For 11 crystals that contain rubidium, the density and volume per atom listed here were calculated with PBE, using the unnamed code. The mean atomic mass in the table is not a result of the calculations but follows from the formula.

```
crystal,density (g/cm³),mean atomic mass (u),volume per atom (Å³)
RbHg (P6/mmm),3.35,143.0,70.99
RbGeBi (P6_3/mmc),6.32,122.4,32.13
RbAg3 (I4/mmm),6.76,102.3,25.11
Rb2Cd (cubic Laves),2.12,94.4,73.81
RbBr (P-3m1),3.17,82.7,43.28
Rb2Ge3 (I4_132),3.83,77.8,33.74
RbReB2 (P4/mmm),7.19,73.3,16.93
RbWF3 (cubic perovskite),5.93,65.3,18.27
Rb3NaO2 (P-3m1),2.50,51.9,34.47
RbAl2 (P6_3/mmc),2.92,46.5,26.44
RbH2 (P6_3/mmc),1.25,29.2,38.80
```

Where the volume per atom is larger, the density is usually lower. An exception appears with RbHg and Rb3NaO2. Although RbHg has the larger volume per atom (70.99 Å³ against 34.47 Å³), its density of 3.35 g/cm³ is higher than the 2.50 g/cm³ of Rb3NaO2. Density is mean atomic mass over volume per atom, so RbHg, with heavier atoms on average (143.0 u against 51.9 u), is denser than Rb3NaO2 even though each of its atoms occupies more space.